The table lists the maximum shift of a host atom, gap between filled and empty levels and outward shift of the neighbours of 7 sulfur vacancies. All values were calculated with PBEsol in VASP.

```
crystal     crystal structure                                                               defect  max. shift of a host atom (Å)  gap between filled and empty levels (eV)  mean outward shift of neighbours (Å)
CdS                    P6_3mc                            S vacancy (site 1 of 2), cell of 31 atoms                          0.682                                      1.24                                 -0.33
CdHgSeS                   R3m  S vacancy, −3% biaxial strain in the (0001) plane, cell of 27 atoms                          0.752                                      0.74                                 -0.29
ZnCd3Se2S2                R3m                  S vacancy (next to 3 Cd and 1 Zn), cell of 31 atoms                          0.430                                      1.00                                 -0.26
Cd5Te2SeS2                R3m                            S vacancy (site 2 of 2), cell of 29 atoms                          0.823                                      0.47                                 -0.15
Sb2TeSeS                    –                                   S vacancy, sheet, cell of 34 atoms                          0.064                                      0.26                                 -0.04
SiSn3S8                     –                     S vacancy (site 2 of 3), sheet, cell of 23 atoms                          0.534                                      0.50                                  0.09
NbSeS                       –                                   S vacancy, sheet, cell of 35 atoms                          0.601                                      0.00                                  0.24
```

- Sorting by outward shift of the neighbours roughly sorts by gap between filled and empty levels in the opposite direction. The match is not exact.
- The S vacancy in ZnCd3Se2S2 has a larger outward shift of the neighbours than the S vacancy in CdHgSeS, at -0.26 Å against -0.29 Å. Yet its gap between filled and empty levels is larger, at 1.00 eV against 0.74 eV.
- Split the table into the 4 crystals that contain cadmium and the rest. The mean outward shift of the neighbours is -0.26 Å for the first group and 0.10 Å for the second.